Calculated ionisation energy, electron affinity and band gap of films that contain magnesium

The table lists ionisation energy, electron affinity and band gap for 15 films that contain magnesium, all calculated with PBE+D3(BJ) in CP2K 2026.2. All structures come from an earlier relaxation with PBEsol, a different method.

| crystal | crystal structure | film | ionisation energy (eV) | electron affinity (eV) | band gap (eV) |
|---|---|---|---|---|---|
| MgZn5O6(100) | C2 | 9.7 Å | 6.13 | 4.6 | 1.53 |
| MgZn2CdO4(010) | Cm | 6.7 Å | 5.76 | 4.3 | 1.49 |
| Mg2ZnCdO4(11-20) | R-3m | 7.7 Å | 4.64 | 4.2 | 0.46 |
| MgZn3O4(11-20) | R3m | 6.4 Å | 5.77 | 4.1 | 1.70 |
| MgGeN2(11-20) | P3m1 | 9.6 Å | 4.88 | 4.1 | 0.82 |
| Mg2Sn3O8(100) | C2/m | 9.9 Å | 6.57 | 4.1 | 2.52 |
| MgZn2O3(11-20) | P3m1 | 6.5 Å | 5.77 | 3.9 | 1.86 |
| Mg2AsI(11-20) | R3m | 11.0 Å | 5.05 | 3.8 | 1.28 |
| MgZnO2(11-20) | R3m | 8.1 Å | 5.58 | 3.7 | 1.93 |
| Mg3Se2S(100) | I-4m2 | 8.3 Å | 6.33 | 3.4 | 2.89 |
| MgO(110) | rock salt | 4.5 Å | 4.52 | 3.3 | 1.22 |
| Mg5Zn3Hg2O10(11-20) | – | 8 Å, Hg at the surface | 4.91 | 3.2 | 1.69 |
| MgSiN2(110) | I-42d | 4.9 Å | 5.08 | 3.1 | 1.99 |
| Mg3ZnO4(110) | P4/mmm | 4.2 Å | 4.91 | 2.6 | 2.33 |
| K2MgCl4(100) | I4/mmm | 7.4 Å | 6.07 | 1.9 | 4.15 |

- The band gap and the ionisation energy tend to rise together: a crystal whose band gap is larger usually has a higher ionisation energy.
- Against the trend, the ionisation energy of Mg3ZnO4(110) (4.91 eV) is lower than that of MgZn5O6(100) (6.13 eV), even though the band gap of Mg3ZnO4(110) is larger, 2.33 eV against 1.53 eV.
- Looking at the ionisation energy alone, the range runs from 4.52 eV for MgO(110) to 6.57 eV for Mg2Sn3O8(100).